The table below lists the density and mean nearest-neighbour distance of 16 crystals of space group Immm, calculated with PBEsol in GPAW. No calculation is needed for the mean atomic mass, which is fixed by the formula of each crystal.

| crystal | mean atomic mass (u) | density (g/cm³) | mean nearest-neighbour distance (Å) |
|---|---|---|---|
| InAgAu2Sn2 | 142 | 11.205 | 2.85 |
| ZnPb2S3 | 96 | 7.159 | 2.66 |
| VPd2 | 88 | 10.503 | 2.67 |
| GaSnBr5 | 84 | 4.268 | 2.57 |
| Hf4TiB5 | 82 | 10.143 | 2.35 |
| Al3CoPtRh | 73 | 9.294 | 2.52 |
| CrGe2Se3 | 72 | 5.952 | 2.67 |
| Ge5Se3S2 | 66 | 5.396 | 2.71 |
| CrGa4 | 66 | 6.524 | 2.46 |
| VW2Si6 | 65 | 8.236 | 2.57 |
| HfV2C3 | 53 | 8.757 | 2.11 |
| GaSnCl5 | 52 | 3.152 | 2.41 |
| BaY2FeO5 | 50 | 6.202 | 2.20 |
| Ge3PbO8 | 46 | 7.229 | 1.92 |
| GaSnF5 | 40 | 4.235 | 1.97 |
| Sc2Al2InN5 | 33 | 5.225 | 2.12 |

Mean atomic mass and mean nearest-neighbour distance follow each other loosely: the crystals with a higher mean atomic mass are mostly those with a larger mean nearest-neighbour distance. Exceptions exist, such as GaSnBr5 compared with Ge5Se3S2. The mean atomic mass of GaSnBr5 (84 u) is higher than that of Ge5Se3S2 (66 u), but its mean nearest-neighbour distance (2.57 Å) is smaller than 2.71 Å. The same is seen when Hf4TiB5 is compared with VW2Si6. Although the mean atomic mass of Hf4TiB5 is higher (82 u vs. 65 u), the mean nearest-neighbour distance of Hf4TiB5 is smaller, at 2.35 Å compared with 2.57 Å for VW2Si6. Of all entries, InAgAu2Sn2 has the largest mean nearest-neighbour distance, at 2.85 Å, while Ge3PbO8 has the smallest mean nearest-neighbour distance, at 1.92 Å.